Table of elastic constant C44 and shear modulus for crystals of two elements

Calculations with SCAN in VASP 6.6.1 give the elastic constant C44 and shear modulus listed below for 7 crystals of two elements.

```
crystal    structure  C44 (GPa)  shear modulus (GPa)
AlSb        wurtzite         26                31.88
TiO2        P4_2/mnm        116               108.74
TaN        rock salt         45               110.22
ZnSe     zinc blende         38                30.26
GaAu3     Cu3Au type          2                 2.71
CaPd       CsCl type         21                17.62
AlPd       CsCl type         93                65.67
```

The shear modulus is highest for TaN, at 110.22 GPa, and lowest for GaAu3, at 2.71 GPa. The elastic constant C44 broadly follows the shear modulus: where the shear modulus is higher, the elastic constant C44 is mostly higher too. One exception concerns AlSb and ZnSe. The shear modulus is higher for AlSb (31.88 GPa) than for ZnSe (30.26 GPa), while the elastic constant C44 of AlSb, at 26 GPa, is lower than that of ZnSe, at 38 GPa. Although the shear modulus of TiO2 (108.74 GPa) is close to that of TaN (110.22 GPa), their elastic constant C44 differs clearly: 116 GPa against 45 GPa.